### Calculated density of states near the Fermi level and change in volume per atom of point defects in crystals that contain nickel

The table lists the density of states near the Fermi level and change in volume per atom of 8 point defects in crystals that contain nickel, calculated with PBE in the unnamed plane-wave code.

| crystal | crystal structure | defect | DOS within 0.4 eV of the Fermi level (states/eV per atom) | change in volume (%) |
|---|---|---|---|---|
| Mn3NiTe4 | P2/m | 12.5% Sb | 0.70 | -1.565 |
| Ni4Pd3 | R-3m | 16.7% Li | 1.40 | -1.538 |
| Al7Ni6Ru | P4/mmm | 16.7% Fe | 0.51 | -0.447 |
| Fe2Ni5 | Immm | 10% Co | 1.01 | -0.014 |
| TiCoNiSi6 | P3m1 | Fe-doped, cell of 36 atoms | 0.32 | 0.119 |
| Co3Ni2Si10 | C2/m | 10% Al | 0.29 | 1.464 |
| Ti3Ni4 | R-3 | 6.25% Pt | 0.92 | 1.630 |
| TiNi | P2_1/m | 12.5% Ag, −1.5% biaxial strain in the (010) plane | 1.02 | 2.739 |

Of all entries, the change in volume per atom was largest for TiNi with 12.5% Ag (2.739 %) and smallest for Mn3NiTe4 with 12.5% Sb (-1.565 %). No clear relation between density of states near the Fermi level and change in volume per atom showed up in this table.

Taken as a group, the 3 crystals that contain titanium averaged 1.496 % in change in volume per atom, the remaining ones -0.420 %. With almost equal density of states near the Fermi level (1.01 states/eV per atom for Fe2Ni5 with 10% Co, 1.02 states/eV per atom for TiNi with 12.5% Ag), the two differed clearly in change in volume per atom, at -0.014 % and 2.739 %.